Data set on point defects in crystals that contain sodium, with maximum gap near the Fermi level and change in volume per atom

For 9 point defects in crystals that contain sodium, maximum gap near the Fermi level and change in volume per atom were calculated with PBEsol in VASP and are given in the table.

```
crystal     crystal structure                                                               defect  max. gap near the Fermi level (eV)  change in volume (%)
NaLaMg4Bi4               P2/m                                                               25% Te                                0.46                -0.891
NaInSe2                  R-3m                                                             14.3% Ti                                0.83                -1.370
NaS                      Cmcm                  6.25% Ca, +1.5% biaxial strain in the (11-20) plane                                0.96                -0.436
BaNaHfNbO6              F-43m                                            W-doped, cell of 40 atoms                                2.20                -0.475
Na2SiO3                Cmc2_1                                                               25% Zn                                2.41                 0.647
Na2SO4                   Fddd                                           Cd-doped, cell of 28 atoms                                2.70                 3.361
NaLiGeTeO6                 R3                                           Sn-doped, cell of 40 atoms                                2.93                 2.152
Na2Ta4O11                R-3c                                           Li-doped, cell of 34 atoms                                3.46                 0.076
NaI                    I4/mmm  Sr-doped, −1.2% biaxial strain in the (001) plane, cell of 32 atoms                                3.56                 2.427
```

At the top of the range in maximum gap near the Fermi level stood Sr-doped NaI with 3.56 eV, and at the bottom NaLaMg4Bi4 with 25% Te with 0.46 eV. Where the maximum gap near the Fermi level was larger, the change in volume per atom was mostly larger too. Against this tendency, Li-doped Na2Ta4O11 had a larger maximum gap near the Fermi level than Cd-doped Na2SO4 (3.46 eV and 2.70 eV) but a smaller change in volume per atom (0.076 % and 3.361 %). The 5 crystals that contain oxygen had a mean maximum gap near the Fermi level of 2.74 eV, the others one of 1.45 eV.